Lattice parameter a, elastic constant C12 and shear modulus in crystals of space group P4mm that contain carbon

What follows is a table of lattice parameter a, elastic constant C12 and shear modulus for 6 crystals of space group P4mm that contain carbon, all of it calculated with SevenNet-0 in SevenNet.

```json
[
  {"crystal": "TiNbCr2C2", "a (Å)": 3.120, "C12 (GPa)": 261, "shear modulus (GPa)": 77.48},
  {"crystal": "TiTaCr2C2", "a (Å)": 3.109, "C12 (GPa)": 259, "shear modulus (GPa)": 80.37},
  {"crystal": "Nb2Cr2CN", "a (Å)": 3.088, "C12 (GPa)": 273, "shear modulus (GPa)": 72.37},
  {"crystal": "TiCr2MoC2", "a (Å)": 3.043, "C12 (GPa)": 312, "shear modulus (GPa)": 65.04},
  {"crystal": "TiVCr2C2", "a (Å)": 2.981, "C12 (GPa)": 305, "shear modulus (GPa)": 67.79},
  {"crystal": "HfV3CN3", "a (Å)": 2.974, "C12 (GPa)": 280, "shear modulus (GPa)": 34.94}
]
```

If I sort the table by lattice parameter a, TiNbCr2C2 comes out on top at 3.120 Å and HfV3CN3 at the bottom at 2.974 Å. I see a general tendency for the shear modulus to be higher when the lattice parameter a is larger. It is a tendency, not a law. The tendency does not hold for TiNbCr2C2 compared with TiTaCr2C2. Although the lattice parameter a of TiNbCr2C2 is larger (3.120 Å against 3.109 Å), its shear modulus, 77.48 GPa, is lower than the 80.37 GPa of TiTaCr2C2. In the series TiVCr2C2 2.981 Å, TiNbCr2C2 3.120 Å, TiTaCr2C2 3.109 Å, one element goes down its group each time, but the lattice parameter a neither rises nor falls throughout.

Whether each of these crystals can be made is not something these calculations reveal, and some of them are known only on paper.